In the table below are the density and maximum zone-centre phonon frequency without LO shift of 11 crystals that contain phosphorus. These values were not taken from elsewhere but calculated by us with PET-OMat-S in UPET.

```
crystal,density (g/cm³),"max. phonon at Γ, no LO shift (cm⁻¹)"
BPC2 (P222_1),3.27,1003
SrVP2 (Cmce),3.54,430
Mg3Cu3P4 (P-43m),3.57,351
MgSnAsP (I2_12_12_1),3.82,322
Al2Ga3As2P3 (R3m),3.83,435
AlInAsP (Pmm2),4.14,384
GaSb2AsP2 (P3m1),4.15,334
SrVP2 (I4/mmm),4.21,390
Al4Bi2SbP (Pmm2),4.85,352
In5BSbAs4P (Pm),5.29,557
TaNbP2 (Pc),8.69,395
```

As far as this table shows, the maximum zone-centre phonon frequency without LO shift and the density vary independently of each other. SrVP2 (I4/mmm) and TaNbP2 have almost the same maximum zone-centre phonon frequency without LO shift (390 cm⁻¹ and 395 cm⁻¹), yet their density differs clearly, at 4.21 g/cm³ and 8.69 g/cm³. Among these crystals, TaNbP2 has the highest density, at 8.69 g/cm³, while BPC2 has the lowest, at 3.27 g/cm³.